## Table of density of states near the Fermi level and maximum atomic spin moment for crystals that contain iron

This table gathers calculated density of states near the Fermi level and maximum atomic spin moment for 9 crystals that contain iron. The calculations were done in FLEUR with LDA. We took the crystal structures as relaxed beforehand with PBE. The mean atomic mass simply follows from each formula and does not come from the calculations.

```
crystal              DOS within 0.2 eV of the Fermi level (states/eV per atom)  max. spin moment of an atom (μB)  mean atomic mass (u)
Mn3Fe3Pt2 (P-4m2)                                                         1.87                             2.549                  90.3
AlFeNiPt (F-43m)                                                          1.13                             2.798                  84.2
Fe7Ni (Im-3m)                                                             1.16                             2.431                  56.2
FeCoNi (I4mm)                                                             1.26                             2.472                  57.8
Fe2CoCu (Pmmm)                                                            1.02                             2.456                  58.5
Fe2Pd3Pt3 (P4mm)                                                          1.21                             3.225                 127.0
FeNi2Rh (Pmm2)                                                            1.08                             2.817                  69.0
FeBC (P-6m2)                                                              0.41                             2.553                  26.2
Ga2Fe3Co3Ir2 (P4mm)                                                       0.63                             2.821                  86.8
```

On the whole, the maximum atomic spin moment goes up with the mean atomic mass: where the mean atomic mass is higher, the maximum atomic spin moment tends to be larger too. Mn3Fe3Pt2 and FeNi2Rh go against this. Although Mn3Fe3Pt2 has the higher mean atomic mass of the two, 90.3 u against 69.0 u, its maximum atomic spin moment is smaller, 2.549 μB against 2.817 μB.

Of the crystals in the table, Fe2Pd3Pt3 has the largest maximum atomic spin moment, at 3.225 μB, and Fe7Ni has the smallest maximum atomic spin moment, at 2.431 μB. Taking only the 3 crystals that contain platinum, we get a mean maximum atomic spin moment of 2.857 μB. The other crystals give 2.592 μB.